Here we turn to 8 crystals of space group Amm2. Their mean nearest-neighbour distance, formation energy and density of states near the Fermi level, as listed in the table, come from calculations with PBEsol performed in VASP 6.6.1.

```
crystal	mean nearest-neighbour distance (Å)	formation energy (eV/atom)	DOS within 0.2 eV of the Fermi level (states/eV per atom)
Cu4SiGeSb4	2.42	0.283	0.453
HfCoSi4	2.45	-0.368	0.511
W2MoN3	2.17	-0.388	0.506
TaAl2CoNi2	2.48	-0.439	0.565
Ti3Ga2Pd3B	2.43	-0.528	0.681
NiPtSi	2.33	-0.641	0.226
Ta3V2N5	2.14	-1.319	0.108
TiNbPb2O6	2.09	-2.266	0.275
```

The table shows a general tendency for the mean nearest-neighbour distance to rise with the density of states near the Fermi level, even if individual crystals depart from it. Counter to this trend, the density of states near the Fermi level of W2MoN3 (0.506 states/eV per atom) is higher than that of Cu4SiGeSb4 (0.453 states/eV per atom), and yet the mean nearest-neighbour distance of W2MoN3 (2.17 Å) is smaller than that of Cu4SiGeSb4 (2.42 Å). The highest density of states near the Fermi level in the table, 0.681 states/eV per atom, belongs to Ti3Ga2Pd3B, whereas Ta3V2N5 has the lowest, 0.108 states/eV per atom.